**Maximum gap near the Fermi level and maximum atomic spin moment of phosphorus-doped crystals**

Below are 6 phosphorus-doped crystals. For each, maximum gap near the Fermi level and maximum atomic spin moment were calculated with PBEsol, using SIESTA. The crystal structures were relaxed beforehand with r2SCAN, a different method.

| crystal | crystal structure | defect | max. gap near the Fermi level (eV) | max. spin moment of an atom (μB) |
|---|---|---|---|---|
| CrBO3 | R-3c | P-doped, cell of 40 atoms | 0.88 | 2.803 |
| ScZnGaO4 | R3m | P-doped, cell of 28 atoms | 0.70 | 0.585 |
| KYS2 | R-3m | P-doped, cell of 52 atoms | 1.75 | 0.504 |
| HfO2 | Pbca | P-doped, cell of 48 atoms | 2.16 | 0.497 |
| TiSiC2 | Cm | P-doped, cell of 40 atoms | 0.62 | 0.186 |
| Al2Se3 | R3 | P-doped, cell of 40 atoms | 1.21 | 0.109 |

The maximum atomic spin moment is largest for P-doped CrBO3 (2.803 μB) and smallest for P-doped Al2Se3 (0.109 μB). The maximum atomic spin moment and the maximum gap near the Fermi level show no clear relation in this table.